The table lists distance to the site's neighbours and change in volume per atom for 15 point defects in crystals that contain oxygen. All values were calculated with SevenNet-l3i5 in SevenNet.

| crystal | crystal structure | defect | mean distance to neighbours (Å) | change in volume (%) |
|---|---|---|---|---|
| In2PO5 | P-1 | N-doped, cell of 32 atoms | 1.5972 | -1.62 |
| WMoO6 | P4mm | N-doped, cell of 32 atoms | 1.7841 | 0.45 |
| BaCu2O2 | I4_1/amd | Co-doped, cell of 30 atoms | 1.8367 | 0.48 |
| PtRu3O8 | Cmmm | 3.12% N | 1.9568 | 0.04 |
| Na3VO4 | I-42m | Sn-doped, +2.4% biaxial strain in the (001) plane, cell of 32 atoms | 1.9826 | 2.38 |
| Ta2O5 | Cmmm | 12.5% W | 2.0014 | 0.10 |
| ScAl3O6 | R3 | Zn-doped, cell of 40 atoms | 2.1585 | -0.45 |
| HfO2 | Pbca | 6.25% Zr | 2.1773 | 0.30 |
| Cu2O | Pn-3m | Sb-doped, cell of 24 atoms | 2.1835 | -0.34 |
| MgIn4CdO8 | F-43m | 12.5% H | 2.2133 | 0.68 |
| Mg4Zn3O7 | R-3m | 11.1% In | 2.2260 | 2.71 |
| ZrHfO4 | I-4m2 | 11.1% Y | 2.2391 | 1.12 |
| Sc2ZnGeO6 | R3 | 16.7% F | 2.3199 | 4.28 |
| Ti4Bi2O11 | C2/m | 9.09% P | 2.4615 | 9.30 |
| Na3ClO | Pm-3m | 12.5% P | 2.5489 | 8.18 |

The change in volume per atom ranges from -1.62 % for N-doped In2PO5 to 9.30 % for Ti4Bi2O11 with 9.09% P. The change in volume per atom and the distance to the site's neighbours tend to go together. A larger change in volume per atom usually comes with a larger distance to the site's neighbours. One exception is N-doped WMoO6 against Zn-doped ScAl3O6. N-doped WMoO6 has the larger change in volume per atom (0.45 % against -0.45 %), but its distance to the site's neighbours is smaller: 1.7841 Å against 2.1585 Å. Co-doped BaCu2O2 against Sb-doped Cu2O is a further exception. For Co-doped BaCu2O2 the change in volume per atom is 0.48 %, for Sb-doped Cu2O it is -0.34 %, so Co-doped BaCu2O2 has the larger change in volume per atom. The distance to the site's neighbours of Co-doped BaCu2O2 is 1.8367 Å, which is smaller than 2.1835 Å.